# Table of calculated minimum direct gap and effective electron mass for crystals of space group Pm

Calculations with r2SCAN+D3(BJ) in GPAW 26.7.0 were carried out for 9 crystals of space group Pm. The table gives the resulting minimum direct gap and effective electron mass. The column for mean atomic mass is computed from the formula of each crystal and is independent of the method used.

```
crystal       minimum direct gap (eV)  electron mass (mₑ)  mean atomic mass (u)
ZrHfSn2S8                        1.59                0.77                 63.63
W2Mo2TeSe7                       1.24                0.71                103.33
ZnSn5O6                          1.93                0.43                 62.91
Sb4Se3S3                         1.20                0.39                 82.01
BiSbTe2Se                        0.41                0.17                132.98
BiSb3Te6                         0.47                0.12                133.99
Bi3SbTe6                         0.58                0.12                151.43
Ga2In6Te3Se5                     0.59                0.12                100.38
In8Te3Se3S2                      0.70                0.12                100.15
```

As a rule, the crystals whose effective electron mass is larger are also those whose minimum direct gap is larger. The tendency is not without exceptions. The tendency does not hold for BiSbTe2Se and Ga2In6Te3Se5: with 0.17 mₑ the effective electron mass of BiSbTe2Se is larger than the 0.12 mₑ of Ga2In6Te3Se5, while the minimum direct gap of BiSbTe2Se, 0.41 eV, is smaller than that of Ga2In6Te3Se5, 0.59 eV. The 6 crystals that contain tellurium have a mean effective electron mass of 0.23 mₑ, compared with 0.53 mₑ for the remaining ones.